This table collects calculated effective electron mass and band gap for 8 single layers, obtained with LDA (VWN) in FLEUR. The crystal structures had been relaxed with r2SCAN+D3(BJ) before these calculations.

```
crystal	electron mass (mₑ)	band gap (eV)
Bi2Te2S	0.09	0.9
Bi2Te3	0.08	0.9
ZrS2	0.49	1.1
InTe	0.13	1.4
WMoSe2S2	0.43	1.5
PtO2	1.32	1.7
MgI2	0.39	3.5
YCl3	1.66	4.8
```

As a tendency, the band gap increases with the effective electron mass, so crystals with a larger effective electron mass mostly show a larger band gap. ZrS2 goes against this tendency: its effective electron mass is larger than that of MgI2 (0.49 mₑ against 0.39 mₑ), yet its band gap is smaller (1.1 eV against 3.5 eV).

The effective electron mass ranges from 0.08 mₑ for Bi2Te3 to 1.66 mₑ for YCl3. The 3 crystals that contain tellurium have a mean effective electron mass of 0.10 mₑ, while the others have one of 0.86 mₑ.